## Results for crystals that contain selenium: effective electron mass and band gap

For 6 crystals that contain selenium, the table shows effective electron mass and band gap. These are results of rSCAN calculations run in VASP 6.6.1. Crystal structures were relaxed with rev-vdW-DF2 before these calculations. Unlike the other columns, mean atomic mass follows from the formula alone.

| crystal | electron mass (mₑ) | band gap (eV) | mean atomic mass (u) |
|---|---|---|---|
| MoTeSe (P6_3mc) | 0.54 | 0.76 | 101 |
| Ge2Sn2TeSeS2 (Pm) | 0.54 | 0.55 | 82 |
| Ge4Se3S (Pm) | 0.25 | 0.93 | 70 |
| Sn3SeS2 (C2/m) | 0.22 | 0.33 | 83 |
| SnPb7Se6S2 (Pm) | 0.15 | 0.43 | 132 |
| BiSbTe2Se (R3m) | 0.13 | 0.51 | 133 |

For Ge2Sn2TeSeS2 and Sn3SeS2 the mean atomic mass is nearly equal, 82 u against 83 u, whilst the effective electron mass is 0.54 mₑ against 0.22 mₑ. A higher mean atomic mass tends to go with a smaller effective electron mass, though not in every case.

MoTeSe and Ge4Se3S are an exception. The mean atomic mass of MoTeSe, 101 u, exceeds that of Ge4Se3S, 70 u, yet the effective electron mass of MoTeSe is larger: 0.54 mₑ against 0.25 mₑ. Taking the 3 crystals that contain tellurium, the effective electron mass averages 0.40 mₑ, against 0.21 mₑ for the remainder.